Mean nearest-neighbour distance and band gap for a set of crystals that contain lutetium: calculated values

Calculations with r2SCAN in VASP were carried out for 12 crystals that contain lutetium. The table gives the resulting mean nearest-neighbour distance and band gap.

| crystal | structure | mean nearest-neighbour distance (Å) | band gap (eV) |
|---|---|---|---|
| LuTaO4 | C2/m | 1.964 | 4.269 |
| LuScAlN3 | Imm2 | 2.149 | 0.823 |
| KLuS2 | R-3m | 2.824 | 2.711 |
| LuPO4 | I4_1/amd | 1.658 | 6.854 |
| LuOs2Si2 | I4/mmm | 2.532 | 0.000 |
| LuTaO4 | P-42_1m | 2.005 | 3.709 |
| LuScTi2O7 | C2 | 1.888 | 4.149 |
| LuCdGe | P6_3mc | 2.848 | 0.000 |
| LuF3 | ReO3 type | 2.102 | 8.025 |
| Lu3ScSb4 | Pm-3m | 3.016 | 0.000 |
| Lu2CoRu5B4 | Cmmm | 2.280 | 0.000 |
| Lu2AlGaO6 | Cm | 1.927 | 3.841 |

At the two ends of the range in mean nearest-neighbour distance are LuPO4, with 1.658 Å, and Lu3ScSb4, with 3.016 Å. Across the table, the band gap tends to decrease as the mean nearest-neighbour distance increases, though not in every case. One departure from the trend concerns LuF3 and LuScTi2O7. With a mean nearest-neighbour distance of 2.102 Å, LuF3 lies above LuScTi2O7 at 1.888 Å, but its band gap, 8.025 eV, is larger than that of LuScTi2O7, 4.149 eV.